Maximum shift of a host atom and defect formation energy for a set of point defects in crystals that contain oxygen

The table below gives calculated values of the maximum shift of a host atom and defect formation energy for 12 point defects in crystals that contain oxygen. All calculations used LDA as implemented in the unnamed plane-wave code.

| crystal | crystal structure | defect | max. shift of a host atom (Å) | defect formation energy (eV) |
|---|---|---|---|---|
| YInCdO4 | R3m | O interstitial, cell of 29 atoms | 1.826 | 0.1 |
| KCoO2 | P4/nmm | K interstitial, cell of 33 atoms | 0.454 | 1.0 |
| CrPdO2 | C2/m | B interstitial, cell of 33 atoms | 1.530 | 1.1 |
| BaTaNb2O6 | Amm2 | Nb interstitial, cell of 31 atoms | 0.419 | 1.8 |
| ScZnInO4 | R3m | Zn-on-In antisite, cell of 28 atoms | 0.079 | 2.8 |
| GaCuGe2O6 | R3 | O vacancy (4-fold site), cell of 39 atoms | 0.757 | 3.9 |
| Ba2I2O | Ibam | I vacancy, cell of 29 atoms | 0.096 | 4.0 |
| Ba3GeO5 | I4/mcm | O vacancy (next to 1 Ge), cell of 35 atoms | 0.264 | 4.2 |
| K2TaNbO6 | P4/mmm | O interstitial, cell of 31 atoms | 0.313 | 4.4 |
| NaIO4 | I4_1/a | Na vacancy, cell of 23 atoms | 0.065 | 6.3 |
| Sr2TiNbO6 | P4/mmm | O vacancy (next to 2 Nb), cell of 29 atoms | 0.167 | 6.7 |
| MgSiO3 | R-3 | O vacancy, cell of 39 atoms | 0.166 | 7.1 |

Among the crystals listed, the highest defect formation energy is found for the O vacancy in MgSiO3, at 7.1 eV, while the O interstitial in YInCdO4 has the lowest, at 0.1 eV. Crystals with a larger maximum shift of a host atom tend to have a lower defect formation energy. One departure from this trend involves the O interstitial in K2TaNbO6 and the Zn-on-In antisite in ScZnInO4: although the maximum shift of a host atom of the O interstitial in K2TaNbO6 is larger (0.313 Å versus 0.079 Å), its defect formation energy, 4.4 eV, is higher than that of the Zn-on-In antisite in ScZnInO4, 2.8 eV.